I ran r2SCAN calculations in VASP for 10 point defects in crystals that contain calcium. The table gives the resulting gap between filled and empty levels and maximum atomic spin moment for each of them.

```
crystal    crystal structure                                      defect  gap between filled and empty levels (eV)  max. spin moment of an atom (μB)
SrCa3F8                Pm-3m                                     6.25% O                                       1.9                             0.728
Ba2CaMoO6               I4/m                Ba vacancy, cell of 29 atoms                                       0.4                             0.566
CaTiGeO5                C2/c                  Cl-doped, cell of 32 atoms                                       0.1                             0.494
CaCl2               fluorite                  Te-doped, cell of 48 atoms                                       0.0                             0.399
CaO                rock salt                  As-doped, cell of 32 atoms                                       0.0                             0.338
CaClF                 P4/nmm                  Rb-doped, cell of 24 atoms                                       0.0                             0.213
Ca4BiAs                 I4mm                  Ni-doped, cell of 30 atoms                                       0.0                             0.193
Ca2Sn3O8                C2/m                  Ga-doped, cell of 26 atoms                                       0.0                             0.164
CaH2CClO3               C2/m                  La-doped, cell of 32 atoms                                       0.5                             0.155
SrCa2F6               I4/mmm  F vacancy (10-fold site), cell of 35 atoms                                       1.0                             0.041
```

Maximum atomic spin moment does not follow gap between filled and empty levels here in any way I can make out. A mean gap between filled and empty levels of 1.0 eV holds for the 3 crystals that contain fluorine, and one of 0.1 eV for all others.